The workflow computed minimum direct gap, ionisation energy and electron affinity for 9 films that contain aluminium. It used HSE06@PBE as the method and GPAW 26.7.0 as the program. The results are collected in the following table. The crystal structures were relaxed beforehand with PBEsol.

| crystal | crystal structure | film | minimum direct gap (eV) | ionisation energy (eV) | electron affinity (eV) |
|---|---|---|---|---|---|
| AlGa4InAs2P4(010) | Cm | 11.9 Å | 2.1 | 5.583 | 4.13 |
| AlGa4InAs6(010) | Cm | 12.2 Å | 1.8 | 5.356 | 3.92 |
| AlGaInN3(100) | P2_1 | 14.7 Å | 2.6 | 6.386 | 3.76 |
| AlGaInAs3(100) | – | 8 Å, As at the surface | 1.8 | 5.361 | 3.75 |
| GaAlAs2(11-20) | P3m1 | 10.0 Å | 2.2 | 5.649 | 3.74 |
| InAlSb2(11-20) | P3m1 | 8.9 Å | 1.8 | 5.157 | 3.66 |
| AlGa2N3(11-20) | P3m1 | 7.9 Å | 3.1 | 6.516 | 3.51 |
| AlN(11-20) | P6_3/mmc | 13.2 Å | 3.2 | 5.416 | 2.21 |
| AlBiO3(11-20) | R3c | 5.4 Å | 3.8 | 5.667 | 1.88 |

The electron affinity is largest for AlGa4InAs2P4(010) (4.13 eV) and smallest for AlBiO3(11-20) (1.88 eV). The minimum direct gap and the electron affinity mostly move in opposite directions. Where the minimum direct gap is larger, the electron affinity is usually smaller. AlGaInN3(100) and InAlSb2(11-20) are an example of an exception. Although the minimum direct gap of AlGaInN3(100) is larger, at 2.6 eV against 1.8 eV, its electron affinity is larger, at 3.76 eV against 3.66 eV.